**Transverse speed of sound, elastic constant C11 and entropy at 298 K of crystals of the CsCl type**

Calculations with PBEsol in VASP 6.6.1 were carried out for 11 crystals of the CsCl type. The table lists the resulting transverse speed of sound, elastic constant C11 and entropy at 298 K.

| crystal | transverse speed of sound (km/s) | C11 (GPa) | entropy at 298 K (J/(K·mol of atoms)) |
|---|---|---|---|
| BeRh | 3.6 | 404.9 | 22.01 |
| FeSi | 4.3 | 464.9 | 19.43 |
| CsI | 1.3 | 24.8 | 61.54 |
| LuHg | 1.6 | 108.6 | 53.11 |
| RbBr | 1.6 | 37.4 | 53.89 |
| ZrRu | 3.0 | 357.2 | 31.68 |
| LiMg | 3.7 | 37.3 | 27.47 |
| TiTc | 3.2 | 381.3 | 28.05 |
| BeNi | 3.9 | 270.0 | 18.12 |
| VMn | 4.1 | 536.5 | 22.30 |
| TaMo | 2.5 | 408.4 | 32.12 |

A higher entropy at 298 K mostly went together with a lower transverse speed of sound. The trend did not hold for FeSi compared with BeNi. Although FeSi had the higher entropy at 298 K (19.43 J/(K·mol of atoms) versus 18.12 J/(K·mol of atoms)), its transverse speed of sound (4.3 km/s) was higher than that of BeNi (3.9 km/s). Of all entries, CsI had the highest entropy at 298 K (61.54 J/(K·mol of atoms)) and BeNi the lowest (18.12 J/(K·mol of atoms)).